### Computed electron affinity and minimum direct gap of films with (11-20) faces

We report the electron affinity and minimum direct gap of 9 films with (11-20) faces. All values were computed with vdW-DF-C09 in SIESTA. All structures had been relaxed with PBE before these calculations.

| crystal | crystal structure | film | electron affinity (eV) | minimum direct gap (eV) |
|---|---|---|---|---|
| ScGaN2(11-20) | P3m1 | 8.5 Å | 2.5 | 1.8 |
| Li4CuAgSb2(11-20) | R3m | 9.2 Å | 3.1 | 0.3 |
| TiSiC2(11-20) | P3m1 | 8.0 Å | 3.3 | 0.7 |
| AlWN2(11-20) | P3m1 | 6.0 Å | 3.6 | 0.4 |
| Al2Ga3As5(11-20) | R3m | 8.1 Å | 4.0 | 1.4 |
| AlInSbAs(11-20) | P3m1 | 10.9 Å | 4.1 | 0.8 |
| GeSnTeSe(11-20) | R3m | 10.6 Å | 4.1 | 0.7 |
| MgZnCdO3(11-20) | P3m1 | 6.7 Å | 4.1 | 1.5 |
| Al2AsP(11-20) | P3m1 | 5.9 Å | 4.4 | 1.4 |

Al2AsP(11-20) has the largest electron affinity in the table, at 4.4 eV. ScGaN2(11-20) has the smallest, at 2.5 eV. The electron affinity and the minimum direct gap show no clear relation in this table. We separate the 3 crystals that contain arsenic from the rest. Their mean electron affinity is 4.2 eV, against 3.4 eV for the others.